For 12 crystals with the fluorite structure, the lattice parameter a, elastic constant C44 and bulk modulus were calculated with PET-MAD-S 1.6 using UPET. The results are tabulated below.

```
crystal  a (Å)  C44 (GPa)  bulk modulus (GPa)
MoH2     4.393     125.00               200.4
NiSi2    5.370      96.58               166.9
SbO2     5.276      60.61               198.1
YH2      5.214      59.30                71.0
BaF2     6.190      30.25                61.0
CaH2     5.385      29.66                42.5
PbF2     5.929      24.13                74.3
PtPb2    6.768      19.51                70.1
PtSn2    6.479      17.33                77.8
BaCl2    7.340      10.44                31.1
BaBr2    7.721       7.84                25.4
BaI2     8.297       3.98                21.3
```

The table showed a tendency for the elastic constant C44 to be lower in crystals whose lattice parameter a was larger. One case ran the other way: NiSi2, with the larger lattice parameter a (5.370 Å against 5.214 Å for YH2), had an elastic constant C44 of 96.58 GPa, higher than the 59.30 GPa of YH2.